# Band gap and ionisation energy in a set of films with (110) faces

For 12 films with (110) faces, the band gap and ionisation energy were obtained from r2SCAN calculations carried out with VASP, and the results are collected in the following table. The crystal structures used in these calculations had previously been relaxed with PBE.

| crystal | crystal structure | film | band gap (eV) | ionisation energy (eV) |
|---|---|---|---|---|
| GaSb(110) | – | 9 Å, Sb at the surface | 0.7 | 4.8 |
| InSb(110) | – | 9 Å, Sb at the surface | 1.0 | 4.8 |
| Si(110) | diamond | 9.7 Å, H-capped | 1.3 | 4.9 |
| PbTe(110) | rock salt | 13.9 Å | 1.1 | 5.0 |
| HgTe(110) | – | 7 Å, Te at the surface | 0.9 | 5.2 |
| GaAs(110) | – | 10 Å, As at the surface | 1.1 | 5.2 |
| AlAs(110) | – | 12 Å, As at the surface | 1.4 | 5.6 |
| LiInTe2(110) | I-42d | 9.2 Å | 2.0 | 5.9 |
| BaCl2(110) | fluorite | 10.3 Å | 5.5 | 6.6 |
| KBH4(110) | F-43m | 9.5 Å | 6.1 | 6.8 |
| BN(110) | zinc blende | 12.8 Å | 3.1 | 6.9 |
| SiO2(110) | I-42d | 12.5 Å | 4.3 | 8.5 |

As a rule, those crystals whose band gap is larger also have an ionisation energy that is higher. Not every pair follows the trend. Si(110), whose band gap is larger than that of HgTe(110) (1.3 eV versus 0.9 eV), has an ionisation energy of 4.9 eV, which is lower than the 5.2 eV found for HgTe(110).